The table lists the density of states near the Fermi level and work function of 11 films with (100) faces, calculated with PBE+D3(BJ) in GPAW 26.7.0. All values refer to crystal structures that had been relaxed with PBEsol in an earlier step.

```
crystal,crystal structure,film,DOS within 0.2 eV of the Fermi level (states/eV per atom),work function (eV)
InSb(100),I-4m2,14.5 Å,0.5,4.26
Sr2SnSbP2(100),–,"9 Å, Sb at the surface",0.5,3.62
Sr2CdSnP2(100),–,"9 Å, Cd at the surface",0.4,3.64
CaZn2Ge2(100),P4/nmm,6.3 Å,0.4,4.13
Ga2InSb2As(100),I-4m2,11.0 Å,0.4,4.39
SrSnP(100),–,"9 Å, Sn at the surface",0.3,3.37
InAu3(100),Pmmn,4.7 Å,0.3,4.53
Sr2GaSnP2(100),–,"9 Å, Ga at the surface",0.3,3.13
CuAg2Sb(100),Pmn2_1,9.2 Å,0.2,4.27
Sb2PClO(100),P4/nmm,5.8 Å,0.2,4.12
Si2GeC(100),P-4m2,12.2 Å,0.1,4.27
```

A comparison of the work function and density of states near the Fermi level columns reveals no consistent trend. Among these crystals, InAu3(100) has the largest work function (4.53 eV) and Sr2GaSnP2(100) the smallest work function (3.13 eV).